**Crystals that contain sodium: effective electron mass and band gap**

The table lists the calculated effective electron mass and band gap of 10 crystals that contain sodium, obtained with PBEsol in GPAW. All structures are those obtained by prior relaxation with PBE. The mean atomic mass is not a calculated result but follows from the chemical formula.

| crystal | electron mass (mₑ) | band gap (eV) | mean atomic mass (u) |
|---|---|---|---|
| NaCu2AuHg2I8 (F222) | 0.169 | 0.5 | 126 |
| NaLiNbSbS6 (R3) | 0.319 | 0.5 | 44 |
| K2Na3Ag3Se4 (Cm) | 0.250 | 0.9 | 66 |
| NaLi2TiCuSe4 (P-42m) | 1.115 | 1.5 | 52 |
| NaGaP2S7 (C2) | 1.402 | 1.9 | 34 |
| Na2TeO4 (Fddd) | 0.511 | 2.2 | 34 |
| NaLiSe (half-Heusler) | 0.253 | 2.4 | 36 |
| NaLiN2O6 (R-3) | 2.896 | 3.0 | 15 |
| Na3LiBrCl3 (R3m) | 0.592 | 4.4 | 33 |
| Na5LiF6 (P-3m1) | 0.610 | 6.1 | 20 |

Effective electron mass and mean atomic mass tend to move in opposite directions, a larger effective electron mass mostly going with a lower mean atomic mass. Although the effective electron mass of NaLi2TiCuSe4 is larger than that of Na2TeO4 (1.115 mₑ against 0.511 mₑ), its mean atomic mass is higher (52 u against 34 u). The largest effective electron mass, 2.896 mₑ, belongs to NaLiN2O6, the smallest, 0.169 mₑ, to NaCu2AuHg2I8. Such calculations leave open whether every one of these crystals can be made, and some are known only on paper.